# Maximum gap near the Fermi level and maximum atomic spin moment of point defects in crystals that contain lead

Values of maximum gap near the Fermi level and maximum atomic spin moment were computed with PBEsol in Quantum ESPRESSO for 9 point defects in crystals that contain lead. They are listed below.

| crystal | crystal structure | defect | max. gap near the Fermi level (eV) | max. spin moment of an atom (μB) |
|---|---|---|---|---|
| Ba2TiPbO6 | Fm-3m | 16.7% N | 0.372 | 0.619 |
| Li4PbSe2I2 | P4/mmm | 25% Sb | 0.463 | 0.210 |
| Mg3Pb3SeS5 | P3m1 | In-doped, cell of 48 atoms | 0.529 | 0.199 |
| BaTi2PbO6 | I4mm | Cu-doped, cell of 40 atoms | 0.709 | 0.553 |
| ZrTiPb2O6 | P4mm | Bi-doped, cell of 40 atoms | 0.730 | 0.177 |
| Sr2PbO4 | Pbam | Sr vacancy, cell of 27 atoms | 1.462 | 0.284 |
| PbTiO3 | P4mm | Rh-doped, cell of 40 atoms | 1.506 | 0.537 |
| SrHfTiPbO6 | I-4 | V-doped, cell of 40 atoms | 1.833 | 0.697 |
| PbF2 | fluorite | O-doped, cell of 24 atoms | 3.610 | 0.479 |

The values show no clear connection between maximum gap near the Fermi level and maximum atomic spin moment. The maximum gap near the Fermi level ranges from 0.372 eV for Ba2TiPbO6 with 16.7% N to 3.610 eV for O-doped PbF2.